For 10 crystals of three elements, the following table gives the formation energy, density and mean nearest-neighbour distance. These values come from calculations with r2SCAN+SOC, carried out in the unnamed plane-wave code. Unlike the other columns, the mean atomic mass is not computed from the calculations. It is fixed by the formula alone.

| crystal | formation energy (eV/atom) | density (g/cm³) | mean atomic mass (u) | mean nearest-neighbour distance (Å) |
|---|---|---|---|---|
| TiAl6W (P4/mmm) | −0.3122 | 5.4 | 49.2 | 2.686 |
| Nb3MoN4 (Pmm2) | −1.0522 | 8.5 | 53.8 | 2.189 |
| WMo3N4 (P-6m2) | −0.3478 | 10.8 | 66.0 | 2.160 |
| NbWC (P4/nmm) | −0.4189 | 12.2 | 96.3 | 2.100 |
| RhIrMo6 (P-4m2) | −0.0499 | 11.8 | 108.9 | 2.552 |
| PdPtSi (P-62m) | −0.7132 | 12.7 | 109.9 | 2.436 |
| PdIrGe2 (P2_1/c) | −0.4038 | 11.7 | 111.0 | 2.467 |
| In3Ru2Pb (Pmna) | 0.0058 | 9.7 | 125.6 | 2.761 |
| TaAl2W5 (P-4m2) | −0.1190 | 15.3 | 144.3 | 2.572 |
| Ta3WMo2 (P4/mmm) | −0.1687 | 15.2 | 153.1 | 2.785 |

The mean nearest-neighbour distance ranges from 2.100 Å for NbWC up to 2.785 Å for Ta3WMo2, so these two crystals mark the smallest and the largest mean nearest-neighbour distance in the table. On the whole, the formation energy and the mean nearest-neighbour distance rise together: where the formation energy is higher, the mean nearest-neighbour distance is mostly larger too, with some exceptions. Compare WMo3N4 with PdPtSi: WMo3N4 has the higher formation energy, −0.3478 eV/atom against −0.7132 eV/atom, while its mean nearest-neighbour distance of 2.160 Å is smaller than the 2.436 Å of PdPtSi.